Here we look at 9 crystals of two elements. Their entropy at 298 K, transverse speed of sound and formation energy were calculated with PET-OMAD-S in UPET and are given in the table.

```
crystal     structure  entropy at 298 K (J/(K·mol of atoms))  transverse speed of sound (km/s)  formation energy (eV/atom)
NaMg5           P-62m                                     33                               3.1                        0.05
Nb3Ir           Pm-3n                                     36                               2.7                       −0.41
Rb2Te    antifluorite                                     56                               1.3                       −0.98
V3Si            Pm-3n                                     23                               3.8                       −0.52
Si5C            I-4m2                                     18                               4.9                        0.19
InAg3      Cu3Au type                                     46                               1.4                       −0.05
TaSi2          P6_222                                     24                               3.7                       −0.58
Mg2Cd            Cmcm                                     38                               2.0                       −0.09
NbIr           P4/mmm                                     37                               2.5                       −0.52
```

Rb2Te has the highest entropy at 298 K here, 56 J/(K·mol of atoms), while Si5C has the lowest entropy at 298 K, 18 J/(K·mol of atoms). There is not a single exception: the sequence in entropy at 298 K is the sequence in transverse speed of sound reversed. If we split the table, the 3 crystals that contain silicon come to a mean entropy at 298 K of 22 J/(K·mol of atoms), compared with 41 J/(K·mol of atoms) for the others.